All entries in the table come from SCAN calculations in VASP and give the band gap, refractive index at 193 nm and formation energy of 6 crystals that contain tantalum.

```
crystal     structure  band gap (eV)  refractive index at 193 nm  formation energy (eV/atom)
Ta7Ag           Im-3m            0.0                         1.4                        0.12
LaTaSn2O6       Fm-3m            1.5                         1.5                       -2.23
Zr2TiTaN2        Amm2            0.0                         1.9                       -1.30
ScTaSn2O6       Fm-3m            2.2                         2.0                       -2.43
BaTa2Bi2O9     I4/mmm            2.4                         2.2                       -2.55
Ta2PbBi2O9     I4/mmm            2.1                         2.4                       -2.23
```

The refractive index at 193 nm is usually higher where the band gap is larger. LaTaSn2O6 runs against this trend: its band gap is larger than that of Zr2TiTaN2 (1.5 eV against 0.0 eV), yet its refractive index at 193 nm is lower (1.5 against 1.9). Ta2PbBi2O9 has the highest refractive index at 193 nm (2.4) and Ta7Ag the lowest refractive index at 193 nm (1.4).